# Calculated lattice parameter a and formation energy for crystals of space group P4/mmm that contain phosphorus

For 14 crystals of space group P4/mmm that contain phosphorus, we calculated the lattice parameter a and formation energy with SevenNet-0, using SevenNet 0.13.0, and collect the results here.

| crystal | a (Å) | formation energy (eV/atom) |
|---|---|---|
| CaYPS | 4.0181 | -1.81 |
| YPbPS | 4.1108 | -1.05 |
| Y3InP3N | 5.4790 | -1.04 |
| Sc2PBr | 4.7700 | -0.98 |
| Y3InPN3 | 5.1917 | -0.98 |
| Y3InP2N2 | 5.3014 | -0.96 |
| Ca2MgPN | 4.7597 | -0.94 |
| HfTiPC | 3.4751 | -0.77 |
| ScAl2GaP4 | 3.6512 | -0.63 |
| Al2SbP | 3.8363 | -0.07 |
| Zn4P2S | 5.1170 | -0.04 |
| Tl2PBr | 5.4152 | -0.02 |
| Ga2SbP | 3.8641 | 0.05 |
| In2SbP | 4.1333 | 0.08 |

Of all entries, Y3InP3N has the largest lattice parameter a, at 5.4790 Å, and HfTiPC the smallest, at 3.4751 Å. Here the formation energy does not follow the lattice parameter a in any obvious way. As with all such calculations, it remains open whether all of these crystals can be made. Several exist only on paper.